For 11 crystals that contain tin, the table gives the mean nearest-neighbour distance, density and density of states near the Fermi level as calculated with AM05. The calculations were run in VASP 6.6.1.

```
crystal	mean nearest-neighbour distance (Å)	density (g/cm³)	DOS within 0.2 eV of the Fermi level (states/eV per atom)
GeSn (wurtzite)	2.6544	5.5	0.0
Ge3Sn (P-4m2)	2.5390	5.4	0.1
SnGeSiC (P3m1)	2.1026	5.2	0.1
Ge2Sn2Pb3C3 (R3m)	2.3904	7.9	0.2
CaSn3 (Cu3Au type)	3.3178	6.4	0.3
SnGeSiC (Cm)	2.0937	5.3	0.3
SnAs (rock salt)	2.8569	6.9	0.3
Nb2SnC (P6_3/mmc)	2.3846	8.4	0.4
AgSn3 (I4/mmm)	3.1880	8.1	0.5
ThRu2Sn2 (I4/mmm)	2.7346	10.6	0.5
Fe2CoSn (F-43m)	2.5466	9.4	0.7
```

As a rule, a higher density goes with a higher density of states near the Fermi level in this table, with some exceptions. GeSn and SnGeSiC (Cm) go against this. The density of GeSn is higher (5.5 g/cm³ against 5.3 g/cm³), but its density of states near the Fermi level is lower than that of SnGeSiC (Cm) (0.0 states/eV per atom against 0.3 states/eV per atom).